Crystals of space group R3m and their minimum optical phonon frequency, elastic constant C12, Young's modulus and elastic constant C33

The table below lists minimum optical phonon frequency, elastic constant C12, Young's modulus and elastic constant C33 for 7 crystals of space group R3m. All values are calculated, using PET-MAD-S 1.6 in UPET.

```
crystal	min. optical phonon at Γ (cm⁻¹)	C12 (GPa)	Young's modulus (GPa)	C33 (GPa)
SiSn3C	22	33	34.82	70.12
Si7Pb3	32	38	81.48	124.12
GaIn6P7	31	44	81.65	126.87
GaIn4As3N2	32	50	87.65	160.62
GaBSbAs	76	40	140.92	191.48
Zr2Si3C5	46	74	169.99	346.52
NbWC	143	166	221.00	416.06
```

Crystals with a higher Young's modulus mostly have a higher elastic constant C12 as well. It's a tendency, not a rule. It doesn't hold for every pair. GaBSbAs has a Young's modulus of 140.92 GPa and GaIn6P7 one of 81.65 GPa. Still, the elastic constant C12 of GaBSbAs (40 GPa) is lower than that of GaIn6P7 (44 GPa). I split the table. The 3 crystals that contain carbon average 91 GPa in elastic constant C12. The remaining ones average 43 GPa. Of all these crystals, NbWC has the highest elastic constant C12 and SiSn3C the lowest. The values are 166 GPa and 33 GPa.